Calculated effective electron mass and band gap of crystals that contain hydrogen

The following table contains calculated effective electron mass and band gap for 10 crystals that contain hydrogen. The calculations used PBE+D3(BJ) as implemented in CP2K. Structural relaxation preceded these calculations and was performed with PBEsol. The column of mean atomic mass depends only on the formula of each crystal, not on the calculations.

| crystal | mean atomic mass (u) | electron mass (mₑ) | band gap (eV) |
|---|---|---|---|
| Ag2HIO (Pnma) | 71.93 | 0.3 | 1.3 |
| Ba3Al3SiGe2H3 (R3) | 55.78 | 0.2 | 0.7 |
| Na2HIO (Pnma) | 37.98 | 0.4 | 3.4 |
| CsKH2F4 (I422) | 31.25 | 0.5 | 6.6 |
| CaLiSnHO4 (P2_1) | 28.84 | 0.5 | 2.8 |
| Mg3CdH2F6 (C2/m) | 25.11 | 1.5 | 5.1 |
| CaLiGeHO4 (P2_1) | 23.08 | 0.5 | 4.0 |
| NaZnSiHO4 (P2_12_12_1) | 22.68 | 0.4 | 3.6 |
| Li4HCl3 (Pm-3m) | 16.89 | 0.7 | 5.1 |
| Li4H3Cl (Pm-3m) | 8.28 | 0.5 | 4.2 |

In general, the effective electron mass is larger where the band gap is larger. NaZnSiHO4 departs from this tendency: its band gap is larger than that of CaLiSnHO4 (3.6 eV against 2.8 eV), yet its effective electron mass is smaller (0.4 mₑ against 0.5 mₑ). Of the crystals listed, CsKH2F4 has the largest band gap (6.6 eV) and Ba3Al3SiGe2H3 the smallest (0.7 eV).